### Results for crystals that contain arsenic: formation energy, elastic constant C11, elastic constant C13 and Young's modulus

This table contains 10 crystals that contain arsenic together with their formation energy, elastic constant C11, elastic constant C13 and Young's modulus. None of the values were taken from elsewhere, since I calculated all of them with SevenNet-0 in SevenNet.

| crystal | structure | formation energy (eV/atom) | C11 (GPa) | C13 (GPa) | Young's modulus (GPa) |
|---|---|---|---|---|---|
| Mg2CuAgAs2 | P-4m2 | -0.298 | 100.7 | 59.70 | 33.53 |
| TiGaInAs3 | P3m1 | -0.301 | 64.1 | 33.51 | 38.32 |
| Mg2SiSnAs4 | I-4 | -0.317 | 63.0 | 38.28 | 39.87 |
| Mg3As2 | P-3m1 | -0.584 | 84.9 | 31.38 | 44.63 |
| Al2SbAs | R3m | -0.316 | 83.0 | 37.95 | 57.72 |
| AlIn2As2P | I-4m2 | -0.318 | 96.5 | 43.97 | 66.56 |
| Al2GaBAs4 | P3m1 | -0.187 | 99.6 | 42.26 | 77.20 |
| Al3Ga2As4P | R3m | -0.458 | 115.8 | 40.72 | 83.47 |
| Al3AsN2 | P3m1 | -0.825 | 169.6 | 91.32 | 112.54 |
| Li3AsO4 | I4/mmm | -1.722 | 216.9 | 55.34 | 174.04 |

- The elastic constant C13 ranges from 31.38 GPa for Mg3As2 to 91.32 GPa for Al3AsN2.
- As far as I can see, the elastic constant C13 tends to be higher where the elastic constant C11 is higher, with some exceptions.
- For Mg3As2 and Mg2SiSnAs4, the relation is reversed. The elastic constant C11 of Mg3As2 is higher (84.9 GPa against 63.0 GPa), but its elastic constant C13 is lower (31.38 GPa against 38.28 GPa).